Density, formation energy and mean nearest-neighbour distance of selected crystals of space group Pmmm

The following table summarizes calculated density, formation energy and mean nearest-neighbour distance for 15 crystals of space group Pmmm. The calculations employed PBEsol as implemented in Quantum ESPRESSO.

| crystal | density (g/cm³) | formation energy (eV/atom) | mean nearest-neighbour distance (Å) |
|---|---|---|---|
| Tl2Pt10AsP | 18.15 | -0.195 | 2.55 |
| TaCoIrRu | 16.33 | -0.381 | 2.66 |
| Fe2NiPt | 12.49 | -0.134 | 2.48 |
| TaAlCoRu | 11.22 | -0.447 | 2.59 |
| Hf2TiNbN4 | 10.75 | -1.758 | 2.18 |
| HfTi2TaSi4 | 7.74 | -0.498 | 2.61 |
| Zr4CN3 | 7.23 | -1.740 | 2.28 |
| CdFeTeO | 7.18 | 0.096 | 2.56 |
| Ta2NbVSe8 | 7.14 | -0.606 | 2.50 |
| Al4CoNi2Cu | 6.08 | -0.527 | 2.47 |
| Ti3TaO8 | 5.84 | -3.038 | 1.97 |
| SnSiO4 | 5.76 | -2.035 | 1.88 |
| ZrTi2PdSi4 | 5.66 | -0.551 | 2.61 |
| SrCaCr2O5 | 4.87 | -2.356 | 2.03 |
| TiVSi2 | 4.82 | -0.495 | 2.53 |

With some exceptions, the crystals with a larger mean nearest-neighbour distance also show a higher formation energy. This tendency is not without exceptions. Although ZrTi2PdSi4 has the larger mean nearest-neighbour distance (2.61 Å against 2.48 Å for Fe2NiPt), its formation energy of -0.551 eV/atom is lower than that of Fe2NiPt, -0.134 eV/atom.

The formation energy ranges from -3.038 eV/atom for Ti3TaO8 to 0.096 eV/atom for CdFeTeO. Crystals that contain oxygen, 4 in number, show a mean formation energy of -1.833 eV/atom, whereas the others show a mean of -0.667 eV/atom.